Calculated with PBEsol in VASP, the formation energy, product of resistivity and mean free path and Drude plasma energy of 7 crystals that contain molybdenum are collected in the table below.

```
crystal	structure	formation energy (eV/atom)	resistivity × mean free path (×10⁻¹⁶ Ω m²)	Drude plasma energy (eV)
TaWMoAs3	P3m1	-0.2549	13.26	4.26
Mo2Si3Ge	Amm2	-0.4927	53.36	2.35
W2Mo3	I4/mmm	-0.0099	6.87	8.02
NbMo2CN2	P3m1	-0.6629	13.43	3.99
NbMo3	R-3m	-0.0771	7.98	7.58
WMo	CsCl type	-0.0143	6.95	7.69
Ti3Mo2	R-3m	-0.1170	8.68	4.31
```

- The highest formation energy in the table belongs to W2Mo3 (−0.0099 eV/atom), the lowest to NbMo2CN2 (−0.6629 eV/atom).
- Where the Drude plasma energy is higher, the formation energy tends to be higher too.
- One exception is NbMo2CN2: its Drude plasma energy is higher than that of Mo2Si3Ge (3.99 eV against 2.35 eV), yet its formation energy is lower (−0.6629 eV/atom against −0.4927 eV/atom).
- Of the crystals in the table, 3 contain tungsten. Their mean formation energy is −0.0930 eV/atom, while the remaining ones average −0.3374 eV/atom.